We calculated the mean nearest-neighbour distance and minimum optical phonon frequency for 9 crystals of space group R-3m and collected the results in the table below. The method was r2SCAN, and the program was VASP.

| crystal | mean nearest-neighbour distance (Å) | min. optical phonon at Γ (cm⁻¹) |
|---|---|---|
| Sn2TeSe | 3.06 | -49.7 |
| GaAs | 2.46 | 52.3 |
| KBiF4 | 2.38 | 70.9 |
| Mg2NCl | 2.29 | 93.0 |
| ZrRuN2 | 2.20 | 90.3 |
| LaAgO2 | 2.14 | 84.8 |
| CdHgO2 | 2.08 | 85.0 |
| GaN | 1.76 | 127.3 |
| B | 1.72 | 487.1 |

The minimum optical phonon frequency and the mean nearest-neighbour distance tended to move in opposite directions. Crystals whose minimum optical phonon frequency was higher mostly had a mean nearest-neighbour distance that was smaller. The trend did not hold for every pair. Mg2NCl had the higher minimum optical phonon frequency (93.0 cm⁻¹ against 84.8 cm⁻¹), yet its mean nearest-neighbour distance (2.29 Å) was larger than that of LaAgO2 (2.14 Å). We listed imaginary frequencies as negative numbers in this table. Wherever one appeared, the structure was not stable in the form we had computed.